We take 9 crystals of space group Pm that contain bismuth and compare their density and volume per atom, calculated with PET-MAD-S 1.6 using UPET. Unlike the other columns, the mean atomic mass is fixed by the formula rather than calculated.

| crystal | density (g/cm³) | volume per atom (Å³) | mean atomic mass (u) |
|---|---|---|---|
| Al4Bi2AsP | 4.9 | 26.67 | 79.0 |
| Cu4BiAsP2S4 | 5.2 | 19.54 | 60.7 |
| In4BiSbP2 | 5.8 | 30.73 | 106.5 |
| AlGa3Bi2As2 | 6.1 | 27.27 | 100.5 |
| Ge4Bi3SbTe10 | 6.5 | 33.05 | 128.6 |
| Bi2Sb2Te5Se | 6.7 | 34.16 | 137.8 |
| TaNbBi2O10 | 6.7 | 15.02 | 60.8 |
| In4Ag3Bi | 8.7 | 23.79 | 124.0 |
| CuAg5Bi2 | 10.6 | 19.91 | 127.6 |

The volume per atom spans from TaNbBi2O10, at 15.02 Å³, to Bi2Sb2Te5Se, at 34.16 Å³. Crystals with a higher mean atomic mass tend to have a larger volume per atom as well, though not in every case. CuAg5Bi2 breaks this: its mean atomic mass is higher than that of AlGa3Bi2As2, 127.6 u against 100.5 u, yet its volume per atom is smaller, 19.91 Å³ against 27.27 Å³. Split the table: the 3 crystals that contain antimony average 32.65 Å³ in volume per atom, the remaining ones 22.03 Å³. Ge4Bi3SbTe10 and CuAg5Bi2 have nearly the same mean atomic mass, 128.6 u and 127.6 u, but clearly different volumes per atom, 33.05 Å³ and 19.91 Å³.